**The formation energy and mean nearest-neighbour distance of crystals of space group Cm that contain nitrogen**

In this table you will find 17 crystals of space group Cm that contain nitrogen. I computed their formation energy and mean nearest-neighbour distance with PBE, running VASP 6.6.1. Unlike the other values, the mean atomic mass follows from the chemical formula and not from the calculations.

```json
[
  {"crystal": "GaIn5N6", "formation energy (eV/atom)": 0.027, "mean atomic mass (u)": 60.66, "mean nearest-neighbour distance (Å)": 2.11},
  {"crystal": "Al3B5As4N4", "formation energy (eV/atom)": -0.227, "mean atomic mass (u)": 30.67, "mean nearest-neighbour distance (Å)": 1.77},
  {"crystal": "AlB3AsPN2", "formation energy (eV/atom)": -0.137, "mean atomic mass (u)": 24.17, "mean nearest-neighbour distance (Å)": 1.73},
  {"crystal": "WMo7N8", "formation energy (eV/atom)": -0.405, "mean atomic mass (u)": 60.47, "mean nearest-neighbour distance (Å)": 2.15},
  {"crystal": "Al2Ga3InAs2N4", "formation energy (eV/atom)": -0.312, "mean atomic mass (u)": 48.65, "mean nearest-neighbour distance (Å)": 2.05},
  {"crystal": "Al2Ga2As2PN", "formation energy (eV/atom)": -0.425, "mean atomic mass (u)": 48.53, "mean nearest-neighbour distance (Å)": 2.16},
  {"crystal": "Al2In4As5N", "formation energy (eV/atom)": -0.259, "mean atomic mass (u)": 75.16, "mean nearest-neighbour distance (Å)": 2.39},
  {"crystal": "Ga4In2AsN5", "formation energy (eV/atom)": -0.102, "mean atomic mass (u)": 54.46, "mean nearest-neighbour distance (Å)": 2.05},
  {"crystal": "YScN2", "formation energy (eV/atom)": -1.771, "mean atomic mass (u)": 40.47, "mean nearest-neighbour distance (Å)": 2.31},
  {"crystal": "Ga3In3Sb5N", "formation energy (eV/atom)": -0.021, "mean atomic mass (u)": 98.04, "mean nearest-neighbour distance (Å)": 2.51},
  {"crystal": "Al3Ga3As2N4", "formation energy (eV/atom)": -0.437, "mean atomic mass (u)": 41.33, "mean nearest-neighbour distance (Å)": 2.05},
  {"crystal": "Ta2Nb3N5", "formation energy (eV/atom)": -1.168, "mean atomic mass (u)": 71.07, "mean nearest-neighbour distance (Å)": 2.23},
  {"crystal": "In6AsN5", "formation energy (eV/atom)": 0.154, "mean atomic mass (u)": 69.49, "mean nearest-neighbour distance (Å)": 2.22},
  {"crystal": "In6SbN5", "formation energy (eV/atom)": 0.253, "mean atomic mass (u)": 73.39, "mean nearest-neighbour distance (Å)": 2.24},
  {"crystal": "TiTa2CN2", "formation energy (eV/atom)": -0.902, "mean atomic mass (u)": 74.97, "mean nearest-neighbour distance (Å)": 2.09},
  {"crystal": "Sc2Ga3BN6", "formation energy (eV/atom)": -0.751, "mean atomic mass (u)": 32.83, "mean nearest-neighbour distance (Å)": 1.86},
  {"crystal": "Hf5SN5O", "formation energy (eV/atom)": -1.820, "mean atomic mass (u)": 84.21, "mean nearest-neighbour distance (Å)": 2.21}
]
```

The mean nearest-neighbour distance ranges from 1.73 Å for AlB3AsPN2 up to 2.51 Å for Ga3In3Sb5N. On the whole, crystals with a higher mean atomic mass also have a larger mean nearest-neighbour distance, though the rule is not strict. Compare TiTa2CN2 and YScN2. The mean atomic mass is 74.97 u for TiTa2CN2 and 40.47 u for YScN2, the mean nearest-neighbour distance 2.09 Å and 2.31 Å. Here the crystal with the higher mean atomic mass has the smaller mean nearest-neighbour distance, contrary to the trend.

Calculations of this kind leave open whether each of these crystals can be made. A few exist only on paper.